## Films with (100) faces: work function and surface energy

I calculated the work function and surface energy of 10 films with (100) faces with PBE in GPAW 26.7.0, and the table below lists the results.

```
crystal	crystal structure	film	work function (eV)	surface energy (J/m²)
PdIr4(100)	C2/m	11.9 Å	5.323	2.462
ZrTiSi2(100)	Pmn2_1	3.7 Å	4.011	1.875
LaPdRuSn2(100)	I-4m2	6.7 Å	3.531	1.033
ZrTiPt2Si2(100)	Pmn2_1	5.8 Å	4.421	2.179
TaGa3(100)	I4/mmm	7.7 Å	4.431	1.420
InCu3O2(100)	P2	9.1 Å	3.937	0.376
AlCu5(100)	C2/m	6.3 Å	4.773	1.323
TiNiSi(100)	P4/nmm	5.4 Å	4.190	2.340
KIn4(100)	I4/mmm	9.9 Å	3.490	0.392
CsRb(100)	P4/mmm	17.4 Å	2.033	0.079
```

I get the smallest work function for CsRb(100) (2.033 eV) and the largest work function for PdIr4(100) (5.323 eV). I see a tendency for the surface energy to be higher where the work function is larger. Compare AlCu5(100) and TiNiSi(100). The work function of AlCu5(100) is larger (4.773 eV against 4.190 eV), and still its surface energy is lower (1.323 J/m² against 2.340 J/m²). For ZrTiSi2(100) and InCu3O2(100) the work function is almost the same (4.011 eV, 3.937 eV). The surface energy is not: 1.875 J/m² for ZrTiSi2(100), 0.376 J/m² for InCu3O2(100).